Here are Young's modulus, bulk modulus, volume per atom and formation energy for 10 crystals that contain titanium. All values come from SevenNet-l3i5 calculations run in SevenNet 0.13.0.

| crystal | Young's modulus (GPa) | bulk modulus (GPa) | volume per atom (Å³) | formation energy (eV/atom) |
|---|---|---|---|---|
| Ti7CrN8 (P-3m1) | 362.38 | 274.0 | 9.591 | −1.410 |
| TiO2 (rutile) | 260.64 | 216.3 | 10.702 | −3.017 |
| HfTiTaN3 (P3m1) | 230.66 | 271.4 | 10.751 | −1.483 |
| HfTiN (Pmn2_1) | 224.48 | 186.9 | 13.925 | −1.297 |
| Ti3Nb3Al2C4 (P3m1) | 223.98 | 180.3 | 13.230 | −0.721 |
| TiCo4Mo (P-6m2) | 180.07 | 207.9 | 12.216 | −0.223 |
| LuTiB2O6 (R-3) | 162.72 | 160.0 | 10.451 | −2.868 |
| TiC2O6 (C2) | 98.04 | 90.4 | 10.212 | −1.600 |
| SrTi2PbO6 (Pmm2) | 88.58 | 52.7 | 13.978 | −2.730 |
| HfTiCl6 (Fm-3m) | 52.93 | 43.1 | 30.177 | −1.647 |

Ti7CrN8 comes out with the highest Young's modulus, 362.38 GPa. The lowest Young's modulus belongs to HfTiCl6, at 52.93 GPa. On the whole, crystals with a higher bulk modulus also have a higher Young's modulus, though not every pair follows this. Compare HfTiTaN3 with TiO2: bulk modulus is 271.4 GPa and 216.3 GPa, Young's modulus is 230.66 GPa and 260.64 GPa. So HfTiTaN3 has the higher bulk modulus but the lower Young's modulus. With bulk modulus values of 274.0 GPa and 271.4 GPa, Ti7CrN8 and HfTiTaN3 are almost level, yet their Young's moduli differ clearly (362.38 GPa against 230.66 GPa). Splitting the table: the 3 crystals that contain nitrogen average 272.51 GPa in Young's modulus, the rest 152.42 GPa.